# Calculated minimum optical phonon frequency, volume per atom and density for crystals of space group R3

Listed below are 11 crystals of space group R3 together with their minimum optical phonon frequency, volume per atom and density. All values were obtained from r2SCAN calculations performed in VASP.

```
crystal     min. optical phonon at Γ (cm⁻¹)  volume per atom (Å³)  density (g/cm³)
Co3IrSi3Ge                           135.42                 11.65             9.37
Co3IrSi4                             148.06                 11.32             8.82
Co3PtSi4                             119.29                 11.48             8.75
TiPbBi2O6                             83.07                 14.94             8.55
Co3PdSi4                             141.54                 11.39             7.21
Ag3SI                                 34.42                 23.58             6.80
Co3NiSi4                             193.13                 10.64             6.78
Ag3SBr                                42.14                 22.36             6.47
Ag3SCl                                48.04                 21.56             6.02
Si7Sn                                109.80                 19.71             3.32
Si7Ge                                141.01                 18.45             3.03
```

Across the table, the minimum optical phonon frequency mostly falls as the volume per atom rises, though not in every case. The tendency does not hold for Si7Ge and Co3PtSi4. Although the volume per atom of Si7Ge is larger (18.45 Å³ compared with 11.48 Å³), its minimum optical phonon frequency, 141.01 cm⁻¹, is higher than that of Co3PtSi4, 119.29 cm⁻¹. The series Ag3SCl 48.04 cm⁻¹, Ag3SBr 42.14 cm⁻¹, Ag3SI 34.42 cm⁻¹ shows the minimum optical phonon frequency decreasing with each substitution further down the group.